Below are 12 crystals that contain vanadium with their density and mean nearest-neighbour distance, as calculated using VASP with PBEsol. The column for mean atomic mass follows from each formula and is not an output of the calculations.

```
crystal	structure	density (g/cm³)	mean atomic mass (u)	mean nearest-neighbour distance (Å)
BaV2Cu3H2O10	C2/m	4.74	32.9	1.63
VN	wurtzite	5.19	32.5	1.85
VSbO4	Cmmm	5.92	39.4	1.99
VWO5	Amm2	6.00	45.0	1.87
V4AsPC2	P-6m2	6.20	41.7	2.15
VMnAsP	P3m1	6.55	52.9	2.34
V3Ni	Pm-3n	7.17	52.9	2.37
Ta5NbV2S12	P321	7.26	74.2	2.41
Nb2V2CN3	Cmmm	7.29	42.7	2.10
V4GeSn3H4	P-6m2	7.44	53.0	2.13
TaV2C3	P-6m2	7.80	53.1	2.02
V2Cu3Sb4	P6_3/mmc	8.02	86.6	2.60
```

Where density is higher, mean atomic mass is usually higher too. Against the tendency, Nb2V2CN3 shows a higher density than VMnAsP (7.29 g/cm³ vs. 6.55 g/cm³), while its mean atomic mass is lower (42.7 u vs. 52.9 u). VMnAsP is less dense than Nb2V2CN3 even though its atoms are heavier. The reason is that they take up more room: 13.423 Å³ per atom against 9.729 Å³. Comparing V4GeSn3H4 with Ta5NbV2S12 gives another exception. The density is higher for V4GeSn3H4 (7.44 g/cm³, compared with 7.26 g/cm³ for Ta5NbV2S12), yet the mean atomic mass of V4GeSn3H4 is lower (53.0 u, compared with 74.2 u for Ta5NbV2S12). At the top of the density range sits V2Cu3Sb4 with 8.02 g/cm³. At the bottom is BaV2Cu3H2O10 with 4.74 g/cm³. With a density of 7.26 g/cm³ for Ta5NbV2S12 and 7.29 g/cm³ for Nb2V2CN3, the two are close in density. Their mean atomic masses, 74.2 u and 42.7 u, are not. Mean density: 5.55 g/cm³ for the 3 crystals that contain oxygen, 6.99 g/cm³ for all others.